### Calculated transverse speed of sound and lattice parameter a of crystals of space group Fmm2 that contain selenium

Using UPET 0.3.1 with PET-OMat-S, the transverse speed of sound and lattice parameter a were computed for 11 crystals of space group Fmm2 that contain selenium. The table below summarises the results.

```
crystal       transverse speed of sound (km/s)  a (Å)
Rb2Pt3Se2S2                              0.816   6.58
MnCu2SnSe2S2                             2.102   7.99
Li2Ga2TeSe3                              2.014   8.01
Zn2Cd2SeS3                               2.261   8.08
Zn2Cd2Se3S                               2.057   8.29
MgZnCd2Se2S2                             2.121   8.30
Li2Ga2Te3Se                              1.846   8.37
Mg2Zn2TeSe3                              2.170   8.44
GaAgHg2Se2S2                             1.620   8.48
ZnIn2Te2Se2                              1.710   8.49
Na3SbSe2S2                               1.624  10.02
```

The lattice parameter a ranged from 6.58 Å for Rb2Pt3Se2S2 to 10.02 Å for Na3SbSe2S2. Knowing the lattice parameter a of a crystal in this table gave little indication of its transverse speed of sound.